**Crystals that contain rhodium: c-axis product of resistivity and mean free path, Drude plasma energy and volume per atom**

Here are the c-axis product of resistivity and mean free path, Drude plasma energy and volume per atom for 8 crystals that contain rhodium. All values were calculated with r2SCAN+rVV10, using the unnamed code.

| crystal | structure | c-axis product of resistivity and mean free path (×10⁻¹⁶ Ω m²) | Drude plasma energy (eV) | volume per atom (Å³) |
|---|---|---|---|---|
| Al3NiRhRu | P4mm | 27.8 | 4.429 | 12.7 |
| AuRhSn2 | P-3m1 | 18.3 | 6.970 | 20.4 |
| AlRh2Mo | P4/mmm | 15.4 | 5.290 | 13.7 |
| AlRh2W | P4/mmm | 14.9 | 5.398 | 13.8 |
| RhW | P4/mmm | 8.6 | 7.290 | 14.5 |
| NbAlRh2 | P4/mmm | 8.6 | 6.406 | 14.3 |
| Al3Ni2Rh | P-3m1 | 7.6 | 6.314 | 12.3 |
| AlCuRh2 | P4/mmm | 7.0 | 4.910 | 12.8 |

The Drude plasma energy ranges from 4.429 eV for Al3NiRhRu to 7.290 eV for RhW. Crystals with a larger volume per atom mostly have a higher Drude plasma energy as well. Compare AlRh2Mo and Al3Ni2Rh: the volume per atom is larger for AlRh2Mo (13.7 Å³, against 12.3 Å³), but the Drude plasma energy is lower (5.290 eV, against 6.314 eV).